**Median optical transition energy and refractive index at 589 nm for a set of crystals that contain hafnium**

Below are calculated values of median optical transition energy and refractive index at 589 nm for 9 crystals that contain hafnium. The calculations used r2SCAN (shifted to the HSE06 gap) in VASP.

```json
[
  {"crystal": "HfPbO3", "structure": "cubic perovskite", "median optical transition energy (eV)": 7.32, "refractive index at 589 nm": 2.436},
  {"crystal": "HfSnPb2O6", "structure": "P4/mmm", "median optical transition energy (eV)": 7.42, "refractive index at 589 nm": 2.376},
  {"crystal": "Ba2HfTiO6", "structure": "P4/mmm", "median optical transition energy (eV)": 9.37, "refractive index at 589 nm": 2.204},
  {"crystal": "Zr3HfO8", "structure": "I-42m", "median optical transition energy (eV)": 9.89, "refractive index at 589 nm": 2.176},
  {"crystal": "BaHfSb2O8", "structure": "P-3m1", "median optical transition energy (eV)": 10.14, "refractive index at 589 nm": 1.787},
  {"crystal": "Ba2ZrHfO6", "structure": "P4/mmm", "median optical transition energy (eV)": 10.39, "refractive index at 589 nm": 2.046},
  {"crystal": "BaHfAs2O8", "structure": "P-3m1", "median optical transition energy (eV)": 11.73, "refractive index at 589 nm": 1.720},
  {"crystal": "BaHfN2O8", "structure": "P-3m1", "median optical transition energy (eV)": 11.93, "refractive index at 589 nm": 1.751},
  {"crystal": "BaHfP2O8", "structure": "P-3m1", "median optical transition energy (eV)": 13.30, "refractive index at 589 nm": 1.658}
]
```

The median optical transition energy ranges from 7.32 eV for HfPbO3 to 13.30 eV for BaHfP2O8. In this table, the median optical transition energy tends to be lower where the refractive index at 589 nm is higher. Ba2ZrHfO6 has a higher refractive index at 589 nm than BaHfSb2O8, at 2.046 against 1.787. Yet its median optical transition energy is higher, at 10.39 eV against 10.14 eV. Along BaHfN2O8 11.93 eV, BaHfP2O8 13.30 eV, BaHfAs2O8 11.73 eV, BaHfSb2O8 10.14 eV, only one element changes, each time to the next one down its group. The median optical transition energy goes up at some steps and down at others. Averaged over the 6 crystals that contain barium, the median optical transition energy is 11.14 eV. Averaged over all others, it is 8.21 eV.